## Crystals that contain potassium and their calculated band gap and formation energy

For 16 crystals that contain potassium, the table reports band gap and formation energy as obtained from calculations with r2SCAN. These calculations were carried out in GPAW 26.7.0. The mean atomic mass requires no calculation beyond the formula of each crystal.

```
crystal             structure  band gap (eV)  mean atomic mass (u)  formation energy (eV/atom)
KAu3S2                   C2/m          1.505                   116                      -0.376
RbK3Sn2I12                 P1          1.122                   109                      -1.171
K2SnI6                 P4/mnc          0.941                   106                      -1.151
KPbBr3       cubic perovskite          1.967                    97                      -1.465
K4PbTe3                I4/mcm          1.349                    93                      -0.952
KAsTe2                 P4/mbm          0.000                    92                      -0.302
K2PtBr4                P4/mmm          1.696                    85                      -1.414
CsKPtC2                  P2/c          1.259                    78                      -0.209
K4CdSb2                  R-3m          1.183                    73                      -0.560
K2GeBr6                 Fm-3m          0.895                    70                      -1.345
K6Au2Si3Ge5                Pm          0.812                    67                      -0.267
KLaHf2O6                Fm-3m          3.285                    63                      -3.447
K3AuSi3Ge              Pmn2_1          0.999                    59                      -0.229
K2SnCl6                P4/mnc          3.244                    46                      -1.724
RbKNiF6                 F-43m          2.522                    33                      -2.469
KAsF6                     R-3          6.407                    29                      -2.610
```

- Crystals with a larger band gap tend to have a lower formation energy.
- A counterexample is found in KAu3S2 and K2GeBr6. With 1.505 eV against 0.895 eV, KAu3S2 has the larger band gap. With -0.376 eV/atom against -1.345 eV/atom, its formation energy is still higher than that of K2GeBr6.
- The tendency also fails for CsKPtC2 and K2SnI6. Of the two, CsKPtC2 has the larger band gap, at 1.259 eV, while K2SnI6 has 0.941 eV. The formation energy of CsKPtC2, at -0.209 eV/atom, is higher than that of K2SnI6, at -1.151 eV/atom.